Results for crystals of four elements: band gaps

Using VASP with mBJ, we calculated the band gaps of 17 crystals of four elements. The table summarizes the values. Before these calculations, the structures were relaxed with PBEsol. The mean atomic mass in the table is not a result of the calculations. It follows directly from the formula.

```
crystal      structure  band gap (eV)  mean atomic mass (u)
Sc2AlGaO6        P-6m2          5.250                    28
Na2TaNO6           R32          4.054                    34
RbKHgO2           Cmcm          3.689                    71
HfTiGe2O8        I-42m          3.304                    42
KLaTi2O6         Fm-3m          2.768                    37
ScAlInN3          P3m1          2.630                    38
Li2BiPO6            R3          2.552                    35
Zn4Te2SeS           P1          2.224                    78
Cd4SiSnO8         C2/m          2.223                    52
Ti2TlSbO6         Amm2          1.789                    52
AlGa2In3N6        P31m          1.619                    50
AlInCu2O4         P2/m          1.316                    42
Cd2Sn2SeS3          Cm          0.797                    80
Pb4TeSe2S         P4mm          0.721                   143
CdSnSeS            R3m          0.620                    86
In3SbAsP          Imm2          0.522                    95
Ge2Sb2Te3S2         Cm          0.181                    93
```

Of the crystals in the table, Sc2AlGaO6 has the largest band gap, at 5.250 eV, and Ge2Sb2Te3S2 has the smallest, at 0.181 eV. In most cases, a higher mean atomic mass goes together with a smaller band gap. One exception: RbKHgO2 has a higher mean atomic mass than AlInCu2O4 (71 u against 42 u), while the band gap of RbKHgO2 is larger (3.689 eV against 1.316 eV). The mean band gap is 2.994 eV for the 9 crystals that contain oxygen, and 1.164 eV for all the others. Not all of these crystals are known to be makeable. Some exist only on paper, and calculations of this kind do not settle the question.